### Table of formation energy, mean nearest-neighbour distance, minimum direct gap and density, crystals of three elements

The table lists formation energy, mean nearest-neighbour distance, minimum direct gap and density for 12 crystals of three elements. All values were calculated with PBEsol in GPAW.

```
crystal	formation energy (eV/atom)	mean nearest-neighbour distance (Å)	minimum direct gap (eV)	density (g/cm³)
BaGeO3 (R-3m)	-2.292	2.101	2.1	6.6
CsLiS (P6_3/mmc)	-1.165	2.826	2.3	3.5
RbHS (P2_1/m)	-0.795	1.910	3.0	2.6
Si2SnO6 (C222)	-2.267	1.661	3.3	3.1
Ag2SnBr6 (Fm-3m)	-0.322	2.797	0.5	5.2
Ga3AlAs4 (Amm2)	-0.336	2.461	0.6	4.8
Si3Bi4O12 (I-43d)	-2.037	1.762	4.1	6.8
SrMg2Sb2 (P-3m1)	-0.765	2.956	1.6	4.3
CuAsSe2 (I-42d)	0.041	2.446	0.4	5.1
InAlSb2 (Pmn2_1)	-0.088	2.692	0.5	5.1
Cs5RbBr6 (P-3m1)	-1.906	3.562	4.3	3.7
Mg3TeSe2 (P6_3mc)	-1.068	2.603	1.7	3.5
```

Where the minimum direct gap is larger, the formation energy is mostly lower. Cs5RbBr6 does not follow this. Its minimum direct gap is larger than that of BaGeO3, 4.3 eV against 2.1 eV. Yet its formation energy is higher: -1.906 eV/atom against -2.292 eV/atom. The crystals that contain oxygen number 3. Their minimum direct gap is 3.2 eV on average, against 1.7 eV for the others.